## Computed values of outward shift of the neighbours, maximum shift of a host atom, maximum gap near the Fermi level and maximum atomic spin moment for point defects in crystals that contain aluminium

Listed here are the outward shift of the neighbours, maximum shift of a host atom, maximum gap near the Fermi level and maximum atomic spin moment of 11 point defects in crystals that contain aluminium, each value calculated with PBEsol in VASP.

| crystal | crystal structure | defect | mean outward shift of neighbours (Å) | max. shift of a host atom (Å) | max. gap near the Fermi level (eV) | max. spin moment of an atom (μB) |
|---|---|---|---|---|---|---|
| AlGa2P3 | I-4m2 | P vacancy (next to 2 Al and 2 Ga), cell of 29 atoms | −0.233 | 0.36 | 0.90 | 0.10 |
| Al2Ga3AsP4 | Cm | P vacancy (site 3 of 4), cell of 29 atoms | −0.226 | 0.30 | 0.77 | 0.14 |
| Al2AsP | P-4m2 | P vacancy, cell of 31 atoms | −0.208 | 0.24 | 0.88 | 0.04 |
| AlInAs2 | R3m | As vacancy (next to 3 Al and 1 In), cell of 27 atoms | −0.180 | 1.08 | 0.35 | 0.04 |
| AlInCu2O4 | R-3m | In vacancy, cell of 31 atoms | 0.087 | 0.20 | 1.17 | 0.22 |
| AlInO3 | Cm | In vacancy (4-fold site), cell of 29 atoms | 0.129 | 0.34 | 1.80 | 0.64 |
| MgAlGaO4 | R3m | Mg-on-Al antisite, cell of 28 atoms | 0.133 | 0.17 | 2.98 | 0.10 |
| GaAlN2 | Cm | Ga vacancy (site 1 of 3), cell of 35 atoms | 0.168 | 0.18 | 2.23 | 0.43 |
| AlGaO3 | R32 | Al vacancy, cell of 39 atoms | 0.173 | 0.22 | 3.80 | 0.32 |
| AlGa2N3 | I-4m2 | Ga vacancy, cell of 29 atoms | 0.177 | 0.18 | 1.90 | 0.43 |
| AlGa5N6 | P31m | Ga vacancy (site 1 of 2), cell of 35 atoms | 0.196 | 0.20 | 1.69 | 0.44 |

The outward shift of the neighbours ranges from −0.233 Å for the P vacancy in AlGa2P3 to 0.196 Å for the Ga vacancy in AlGa5N6. Where the maximum gap near the Fermi level is larger, the outward shift of the neighbours tends to be larger too. I note the Mg-on-Al antisite in MgAlGaO4 and the Ga vacancy in AlGa5N6 as one departure from the rule. The maximum gap near the Fermi level of the Mg-on-Al antisite in MgAlGaO4 (2.98 eV) is larger than that of the Ga vacancy in AlGa5N6 (1.69 eV), and still its outward shift of the neighbours, 0.133 Å, is smaller than 0.196 Å. I find another exception in the P vacancy in AlGa2P3 versus the As vacancy in AlInAs2. The maximum gap near the Fermi level is larger for the P vacancy in AlGa2P3, 0.90 eV against 0.35 eV, but the outward shift of the neighbours of the P vacancy in AlGa2P3 (−0.233 Å) is smaller than that of the As vacancy in AlInAs2 (−0.180 Å). I split the table into the 3 crystals that contain phosphorus and the others. The mean outward shift of the neighbours is −0.222 Å for the first group and 0.110 Å for the second.